## The band gap and effective electron mass of crystals that contain boron, calculated

Listed below are 10 crystals that contain boron with their band gap and effective electron mass. All values were calculated with revTPSS, using VASP. Geometries come from an earlier relaxation with PBE.

```
crystal           band gap (eV)  electron mass (mₑ)
B3P2N (P3m1)              0.354                0.41
GaBP2 (R3m)               0.448                0.31
Sc3InBN5 (R3m)            0.782                0.47
B3SbP2 (Cc)               0.795                0.29
Al2B3PN4 (Imm2)           0.811                0.50
Al2InBN4 (P3m1)           0.998                0.27
AlGaBP3 (C222_1)          1.187                0.33
YAl2BN4 (P3m1)            1.833                0.34
ScAl2BN4 (P3m1)           2.337                0.80
Al2GaBN4 (P3m1)           3.244                0.29
```

At the top of the range in effective electron mass stands ScAl2BN4, with 0.80 mₑ. At the bottom stands Al2InBN4, with 0.27 mₑ. The effective electron mass and the band gap appear unrelated across this table.